## Maximum shift of a host atom and outward shift of the neighbours of lead vacancies

Table 1 lists the maximum shift of a host atom and outward shift of the neighbours of 11 lead vacancies. I calculated all values with PET-OMat-S in UPET 0.3.1.

```
crystal      crystal structure                                               defect  max. shift of a host atom (Å)  mean outward shift of neighbours (Å)
GePb               zinc blende                         Pb vacancy, cell of 31 atoms                            3.0                                 -0.92
GaHg2PtPb2                R-3m                         Pb vacancy, cell of 23 atoms                            0.8                                 -0.22
Na2MgPb               P6_3/mmc                         Pb vacancy, cell of 31 atoms                            0.0                                 -0.04
Au2PbP2                   Cmcm                         Pb vacancy, cell of 29 atoms                            0.0                                  0.00
PbSe                 rock salt                         Pb vacancy, cell of 31 atoms                            0.1                                  0.05
Pb5TeS4                   I4/m  Pb vacancy (next to 4 S and 2 Te), cell of 29 atoms                            0.3                                  0.06
TaFePb2O6                Fm-3m                         Pb vacancy, cell of 39 atoms                            0.1                                  0.07
Pb5SeS4                   C2/m  Pb vacancy (next to 5 S and 1 Se), cell of 29 atoms                            0.2                                  0.16
Pb7Te2S5                  C2/m           Pb vacancy (next to 6 S), cell of 27 atoms                            0.3                                  0.18
Sn2Pb3Se2S3                R3m           Pb vacancy (site 2 of 3), cell of 29 atoms                            0.2                                  0.18
Ti2SnPb3O9                  Pm           Pb vacancy (site 3 of 3), cell of 29 atoms                            0.6                                  0.22
```

Knowing the maximum shift of a host atom of a crystal here gives no clear indication of its outward shift of the neighbours.